**Crystals that contain nitrogen: calculated minimum direct gaps**

Here are the minimum direct gaps I calculated for 8 crystals that contain nitrogen, using PBE0@PBE as implemented in GPAW. For the structures, I took the ones previously relaxed with PBEsol. The mean atomic mass is listed only for reference, since it follows from the formula rather than from the calculations.

```
crystal           minimum direct gap (eV)  mean atomic mass (u)
AlN (NiAs type)                      7.23                  20.5
YAlN2 (R-3m)                         4.06                  36.0
Al2BN3 (P-3m1)                       6.04                  17.8
Sr3GaN3 (P6_3/m)                     2.26                  53.5
Al5GaP3N3 (Cm)                       1.72                  28.3
YGaN2 (P-4m2)                        3.65                  46.7
Sn3N4 (I-43d)                        1.59                  58.9
SnC5N8 (I-4)                         2.92                  20.8
```

The minimum direct gap and the mean atomic mass broadly run against each other here, so that a larger minimum direct gap usually comes with a lower mean atomic mass. YAlN2 and SnC5N8 go against the trend. With a minimum direct gap of 4.06 eV, YAlN2 lies above SnC5N8 at 2.92 eV, while its mean atomic mass is higher, at 36.0 u against 20.8 u. A further case is YGaN2 set against Al5GaP3N3. Even though the minimum direct gap of YGaN2 (3.65 eV) is larger than that of Al5GaP3N3 (1.72 eV), its mean atomic mass is higher, at 46.7 u compared with 28.3 u for Al5GaP3N3. AlN comes out with the largest minimum direct gap in the table (7.23 eV), and Sn3N4 with the smallest minimum direct gap (1.59 eV).